Here we turn to 14 crystals that contain palladium. Their density of states near the Fermi level and Fermi velocity, as listed in the table, come from calculations with BLYP performed in SIESTA. Relaxation of the crystal structures had been carried out with PBEsol before the present calculations. The column for mean atomic mass stands apart from the others, being derived from the formula rather than calculated.

```
crystal	structure	DOS within 0.2 eV of the Fermi level (states/eV per atom)	mean atomic mass (u)	mean Fermi velocity (×10⁵ m/s)
InPd	CsCl type	0.4	111	9.94
Pd2SiGe	C222	0.4	78	5.66
AlPd2Ge	C222	0.4	78	6.00
InPd2Ge	C222	0.5	100	6.05
NbPd3	I4/mmm	0.5	103	4.55
PdPtBiSb	P3m1	0.5	158	7.33
Hf2Pd	I4/mmm	0.6	154	4.67
Fe2PdPt	Pmmm	0.6	103	4.48
FeNiPd	Imm2	0.7	74	3.92
FeCoNiPd	Pmmm	0.7	70	3.41
MnCoNiPd	Pmm2	0.8	70	2.80
CoPd	C2/m	1.1	83	2.73
CoNiPd2	P3m1	1.2	83	2.81
NiPd	R-3m	1.5	83	2.94
```

- Of the crystals listed, InPd has the highest Fermi velocity, at 9.94 ×10⁵ m/s, and CoPd the lowest, at 2.73 ×10⁵ m/s.
- Broadly speaking, density of states near the Fermi level and Fermi velocity move in opposite directions: the crystals whose density of states near the Fermi level is higher mostly show a lower Fermi velocity.
- Counter to this trend, the density of states near the Fermi level of PdPtBiSb (0.5 states/eV per atom) is higher than that of Pd2SiGe (0.4 states/eV per atom), and yet the Fermi velocity of PdPtBiSb (7.33 ×10⁵ m/s) is higher than that of Pd2SiGe (5.66 ×10⁵ m/s).
- A further exception is provided by NiPd and MnCoNiPd. Although NiPd has the higher density of states near the Fermi level (1.5 states/eV per atom against 0.8 states/eV per atom), its Fermi velocity is higher than that of MnCoNiPd (2.94 ×10⁵ m/s against 2.80 ×10⁵ m/s).
- A mean Fermi velocity of 2.94 ×10⁵ m/s holds for the 4 crystals that contain cobalt, and one of 5.55 ×10⁵ m/s for all other entries.